The table below collects the calculated mean nearest-neighbour distance and density of 9 crystals that contain cobalt, obtained with SevenNet-0 in SevenNet. As for the mean atomic mass, it follows from the formula and involves no calculation.

\begin{tabular}{lrrr}
\hline
crystal & mean nearest-neighbour distance (Å) & density (g/cm³) & mean atomic mass (u) \\
\hline
TiNb2Al5Co4 (Pm) & 2.56 & 5.990 & 50.4 \\
Co5Ir3 (Fmm2) & 2.52 & 14.784 & 108.9 \\
CaCo2Ge2 (I4/mmm) & 2.49 & 6.121 & 60.6 \\
Al3FeCo4 (Im-3m) & 2.49 & 6.531 & 46.6 \\
MnFe2Co (Pmmm) & 2.45 & 8.154 & 56.4 \\
CoPd3Si2Ge2 (Pm) & 2.38 & 8.012 & 72.5 \\
HfCo2Si2 (I4/mmm) & 2.37 & 8.748 & 70.5 \\
Co2Ni3Si10 (I4/mmm) & 2.33 & 4.839 & 38.3 \\
LiCoPO4 (Pnma) & 1.69 & 3.747 & 23.0 \\
\hline
\end{tabular}

Where the density is higher, the mean atomic mass is usually higher too. Against this tendency, Al3FeCo4 has a higher density than TiNb2Al5Co4 (6.531 g/cm³ against 5.990 g/cm³) but a lower mean atomic mass (46.6 u against 50.4 u). Compared with Al3FeCo4, TiNb2Al5Co4 has the heavier atoms, yet its volume per atom of 14.0 Å³, against 11.8 Å³, is enough to make it the less dense of the two. The density ranges from 3.747 g/cm³ for LiCoPO4 to 14.784 g/cm³ for Co5Ir3.